Calculated lattice parameter b, density and lattice parameter c of crystals of space group Amm2 that contain gallium

Values of lattice parameter b, density and lattice parameter c are given for 7 crystals of space group Amm2 that contain gallium. All were calculated with WC in SIESTA 5.4.2.

```
crystal   b (Å)  density (g/cm³)    c (Å)
AlGa7Ag4  8.416            6.813  12.7746
Zn4AlGa7  8.341            6.010  12.2026
Ga4SbP3   7.989            4.553  11.3030
Ga4SbAs3  8.232            5.276  11.6371
GaCuS2    7.520            4.373  10.5905
AlGa7Pt4  8.356           10.215  11.8895
AlGa7Au4  8.640            9.467  12.3668
```

The density is highest for AlGa7Pt4 (10.215 g/cm³) and lowest for GaCuS2 (4.373 g/cm³). Crystals with a larger lattice parameter b tend to have a higher density. An exception is AlGa7Ag4: its lattice parameter b is larger than that of AlGa7Pt4 (8.416 Å against 8.356 Å), but its density is lower (6.813 g/cm³ against 10.215 g/cm³). Zn4AlGa7 and AlGa7Pt4 have nearly the same lattice parameter b (8.341 Å and 8.356 Å), but their density differs clearly: 6.010 g/cm³ and 10.215 g/cm³.